Notes on crystals of space group P-6m2: mean nearest-neighbour distance and formation energy

We look at 7 crystals of space group P-6m2 in this table. The mean nearest-neighbour distance and formation energy were calculated with r2SCAN, using VASP 6.6.1. Unlike the other columns, the mean atomic mass depends only on the formula.

| crystal | mean nearest-neighbour distance (Å) | mean atomic mass (u) | formation energy (eV/atom) |
|---|---|---|---|
| Ti9Nb | 2.867 | 52.37 | 0.0325 |
| Al9Ni | 2.696 | 30.15 | -0.0637 |
| Al3Pt | 2.651 | 69.01 | -0.4050 |
| Mg4As2S | 2.493 | 39.87 | -0.8312 |
| TiCo6Si3Ge3 | 2.358 | 54.12 | -0.3373 |
| Zr3WN4 | 2.217 | 64.19 | -1.4265 |
| InBC | 2.038 | 45.88 | 0.3735 |

Of all crystals here, Ti9Nb has the largest mean nearest-neighbour distance: 2.867 Å. InBC has the smallest mean nearest-neighbour distance: 2.038 Å. The mean nearest-neighbour distance and the mean atomic mass do not follow each other in any clear way in this set.